Crystals that contain silver: formation energy and mean nearest-neighbour distance

Here are 10 crystals that contain silver. The columns show formation energy and mean nearest-neighbour distance. These are calculated values. The method is PBEsol, and the program is VASP 6.6.1.

```
crystal             formation energy (eV/atom)  mean nearest-neighbour distance (Å)
AlIn3Ag4Se8 (C2)                         −0.42                               2.5415
ZnAgSbO4 (I-4)                           −1.00                               1.9727
Li3La2Ag (R-3m)                           0.00                               2.9879
Li2MgAg (P4/mmm)                         −0.15                               2.8583
InCuAg2 (Pmn2_1)                         −0.01                               2.7986
CuAg5Sn6 (P-3m1)                         −0.02                               2.7441
Co2Ag2Si3Ge (Pm)                         −0.17                               2.3361
Ga2CuAgTe2SeS (P1)                       −0.33                               2.4085
CeAg2P2 (P4/nmm)                         −0.40                               2.5812
ZrAgGe (I4/mmm)                          −0.56                               2.7239
```

Among these crystals, Li3La2Ag has the highest formation energy. ZnAgSbO4 has the lowest one. A larger mean nearest-neighbour distance mostly goes with a higher formation energy. The link is not strict. An exception is ZrAgGe compared with Co2Ag2Si3Ge. Its mean nearest-neighbour distance is larger: 2.7239 Å versus 2.3361 Å. Its formation energy is lower: −0.56 eV/atom versus −0.17 eV/atom.